Computed degree of spin polarisation near the Fermi level and maximum atomic spin moment for crystals that contain molybdenum

The table holds 6 crystals that contain molybdenum. It lists their degree of spin polarisation near the Fermi level and maximum atomic spin moment. SIESTA was used to compute these with vdW-DF-C09. The column for mean atomic mass needs no calculation. It follows directly from the formula.

| crystal | mean atomic mass (u) | degree of spin polarisation (%) | max. spin moment of an atom (μB) |
|---|---|---|---|
| CoMo3 (P4/mmm) | 86.70 | 16.6 | 1.18 |
| FeMoBiP (Pm) | 97.94 | 8.5 | 1.06 |
| FeMoPbP (Pm) | 97.49 | 23.0 | 1.04 |
| FeMoSbP (Pm) | 76.13 | 23.8 | 0.78 |
| VMoO5 (Amm2) | 32.41 | 56.4 | 0.37 |
| NbMoO5 (Amm2) | 38.41 | 1.4 | 0.25 |

CoMo3 has the largest maximum atomic spin moment in the table, at 1.18 μB. NbMoO5 has the smallest, at 0.25 μB. The maximum atomic spin moment mostly grows with the mean atomic mass. A few crystals may break this pattern. Compare FeMoBiP with CoMo3. The mean atomic mass is higher for FeMoBiP, at 97.94 u against 86.70 u. The maximum atomic spin moment of FeMoBiP, 1.06 μB, is nevertheless smaller than that of CoMo3, 1.18 μB. The 3 crystals that contain phosphorus have a mean maximum atomic spin moment of 0.96 μB. The remaining crystals average 0.60 μB.